Band gaps of crystals that contain nitrogen

For 10 crystals that contain nitrogen I computed band gaps at the RPBE level in GPAW. The table gives the values. All structures used here had first been relaxed with PBEsol. The column with the mean atomic mass comes from the formulas, not from the calculations.

| crystal | structure | mean atomic mass (u) | band gap (eV) |
|---|---|---|---|
| B2PN | P3m1 | 17 | 0.309 |
| Al2PN | P3m1 | 25 | 0.000 |
| Al6SbN5 | P3m1 | 29 | 0.000 |
| Si3Ge3N8 | R3 | 30 | 3.166 |
| GaAlN2 | C2 | 31 | 2.283 |
| ZrZnAl2N4 | Pm | 33 | 2.491 |
| Ge2SnN4 | Imma | 46 | 0.785 |
| AlGa3In2N6 | Cm | 46 | 1.210 |
| Ga2PN | P3m1 | 46 | 0.000 |
| In2PN | P3m1 | 69 | 0.000 |

The mean atomic mass and the band gap do not appear to be related in any clear way here.